## Table of mean nearest-neighbour distances for crystals that contain lutetium

For 6 crystals that contain lutetium I computed the mean nearest-neighbour distances with optB88-vdW. The calculations were carried out in VASP, and the table summarizes the results. The mean atomic mass is given for reference and comes from the chemical formula, not from any calculation.

| crystal | structure | mean nearest-neighbour distance (Å) | mean atomic mass (u) |
|---|---|---|---|
| LuTa2InO8 | P2 | 1.980 | 64.97 |
| LuAgF4 | R-3m | 2.234 | 59.81 |
| Lu3TlC | Pm-3m | 2.576 | 148.26 |
| LuS | rock salt | 2.689 | 103.52 |
| LuAl3 | Cu3Au type | 2.962 | 63.98 |
| LuGa3 | Cu3Au type | 2.978 | 96.03 |

In this set, the mean nearest-neighbour distance is largest for LuGa3 and smallest for LuTa2InO8, at 2.978 Å and 1.980 Å respectively. The mean atomic mass and the mean nearest-neighbour distance show no consistent relation across these crystals.